Below are 16 crystals of space group P-62m that contain nitrogen with their formation energy, lattice parameter a and density. The values come from calculations with PET-OMAD-S, run in UPET. The mean atomic mass comes from the chemical formula, not from the calculations.

```
crystal     mean atomic mass (u)  formation energy (eV/atom)   a (Å)  density (g/cm³)
NbVN2                      42.97                     -1.3285  4.9187              7.4
NbN                        53.46                     -1.2931  5.2041              7.9
Nb2VN3                     46.46                     -1.2849  5.0214              7.9
TaV5N6                     43.31                     -1.2889  4.8285              8.3
Nb2MoN3                    53.96                     -1.0183  5.0733              8.8
Nb2RuN3                    54.82                     -0.5493  5.1463              8.9
Hf3S3N2                    82.46                     -0.7812  6.7171              8.9
NbAlWN3                    57.62                     -0.8848  4.9844              9.0
TaNb5N6                    60.79                     -1.3322  5.1214              9.7
TaNb2N3                    68.13                     -1.3251  5.1161             10.8
Re3S3N2                    85.35                      0.5500  6.5597             11.5
ZrTa2N3                    82.52                     -1.4360  5.2270             11.8
Zr2HfTa3N6                 82.32                     -1.6325  5.2558             12.5
ZrHf2Ta3N6                 89.59                     -1.6192  5.2479             13.6
TaN                        97.48                     -1.3255  5.1866             14.4
Ta2WN3                     97.96                     -1.0972  5.1796             14.7
```

- Crystals with a higher mean atomic mass mostly have a larger lattice parameter a too.
- Compare TaNb2N3 and NbN. The mean atomic mass is higher for TaNb2N3 (68.13 u) than for NbN (53.46 u). The lattice parameter a is smaller for TaNb2N3 (5.1161 Å) than for NbN (5.2041 Å).
- Hf3S3N2 has the largest lattice parameter a in the table, 6.7171 Å. TaV5N6 has the smallest lattice parameter a, 4.8285 Å.